I used LAMMPS with EAM to calculate the outward shift of the neighbours and maximum shift of a host atom of 6 aluminium vacancies in crystals that contain copper, and the table lists the results.

```
crystal  crystal structure                                                defect  mean outward shift of neighbours (Å)  max. shift of a host atom (Å)
AlCu                   P-1  Al vacancy (next to 3 Al and 8 Cu), cell of 29 atoms                                -0.148                            0.7
Al4Cu                 Immm  Al vacancy (next to 8 Al and 4 Cu), cell of 34 atoms                                -0.053                            0.3
Al2Cu                 Pmmm  Al vacancy (next to 8 Al and 4 Cu), cell of 35 atoms                                -0.048                            0.2
AlCuAg                P3m1                          Al vacancy, cell of 26 atoms                                -0.044                            0.1
Al3Cu                P-3m1          Al vacancy (next to 12 Al), cell of 35 atoms                                -0.036                            0.1
Al7Cu                 R-3m            Al vacancy (site 3 of 4), cell of 31 atoms                                -0.034                            0.1
```

The outward shift of the neighbours is largest for the Al vacancy in Al7Cu and smallest for the Al vacancy in AlCu, with values of -0.034 Å and -0.148 Å. Where one crystal has a larger outward shift of the neighbours than another, its maximum shift of a host atom is in most cases smaller.